**Crystals of space group P1: volume per atom and formation energy**

I calculated the volume per atom and formation energy of 11 crystals of space group P1 with PBEsol. The program used was VASP 6.6.1. The results are collected in the table. The mean atomic mass is not a calculated result. It follows directly from the chemical formula.

```
crystal        mean atomic mass (u)  volume per atom (Å³)  formation energy (eV/atom)
MgTiS3                           34                  19.3                      −1.278
Pd3Pt5Se8                       120                  19.5                      −0.300
LuYSiGeO7                        43                  13.2                      −3.001
Pd4Te3Se4S                       96                  20.7                      −0.284
Li4AlGa3O8                       24                  10.6                      −2.277
La9Pd4Pt2                       138                  26.7                      −0.715
Sc2AlGa4InO12                    35                  11.5                      −2.425
Na8GeSnO6                        29                  16.0                      −1.459
Zn3Cd3Te4SeS                     96                  28.4                      −0.430
AlIn7O12                         51                  11.8                      −1.799
AlGa2InSb4                       96                  30.3                      −0.094
```

Crystals with a higher formation energy tend to have a larger volume per atom as well. This is a general trend and not a strict rule. One exception can be seen when Pd3Pt5Se8 is compared with La9Pd4Pt2. Pd3Pt5Se8 has the higher formation energy, −0.300 eV/atom against −0.715 eV/atom. But its volume per atom is smaller, 19.5 Å³ against 26.7 Å³. The mean volume per atom differs between two groups. It is 12.6 Å³ for the 5 crystals that contain oxygen. It is 24.1 Å³ for the others.